**The minimum direct gaps of crystals that contain lead from calculation**

The minimum direct gaps reported here for 8 crystals that contain lead are calculated values. I obtained them with PBEsol, as implemented in FLEUR, and list them in the table. The crystal structures were relaxed beforehand with r2SCAN. I obtained the mean atomic mass from the chemical formula alone, not from the calculations.

| crystal | structure | minimum direct gap (eV) | mean atomic mass (u) |
|---|---|---|---|
| HfAl2PbO6 | P4/mmm | 2.99 | 53.6 |
| HfAl2PbO6 | I-42m | 3.37 | 53.6 |
| HfPbO3 | cubic perovskite | 2.37 | 86.7 |
| CsPbCl3 | cubic perovskite | 1.96 | 89.3 |
| Ge4PbTe2Se3 | R3m | 0.57 | 99.0 |
| PbS | rock salt | 0.33 | 119.6 |
| NaPbI3 | cubic perovskite | 1.30 | 122.2 |
| Pb3Te2S | I4/mmm | 0.30 | 151.5 |

I find the largest minimum direct gap for HfAl2PbO6 (I-42m) (3.37 eV) and the smallest minimum direct gap for Pb3Te2S (0.30 eV). The mean atomic mass and the minimum direct gap broadly run against each other in this table. A higher mean atomic mass usually comes with a smaller minimum direct gap. An exception is NaPbI3: its mean atomic mass of 122.2 u is higher than that of Ge4PbTe2Se3 (99.0 u), but its minimum direct gap is larger, 1.30 eV compared with 0.57 eV. Averaged over the 3 crystals that contain oxygen, the minimum direct gap is 2.91 eV. For the other crystals the mean is 0.89 eV.